Table of elastic constant C12 and band gap for crystals of three elements

The table below covers 8 crystals of three elements. For each one it gives the elastic constant C12 and band gap as I computed them with r2SCAN in VASP.

| crystal | C12 (GPa) | band gap (eV) |
|---|---|---|
| Lu3TlC (Pm-3m) | 34.3 | 0.00 |
| Y3ScP4 (Pm-3m) | 32.5 | 0.00 |
| Co3PdSi4 (R3) | 154.9 | 0.00 |
| Ga4Sb3P (P-43m) | 41.9 | 0.20 |
| Hf2SeN2 (P-3m1) | 143.3 | 0.92 |
| CdGeP2 (I-42d) | 53.9 | 1.24 |
| ZrSiS4 (I4_1/amd) | 31.0 | 1.86 |
| Mg4TeS3 (P3m1) | 42.7 | 1.89 |

For these entries the band gap and the elastic constant C12 look unrelated, at least without a clear trend one way or the other.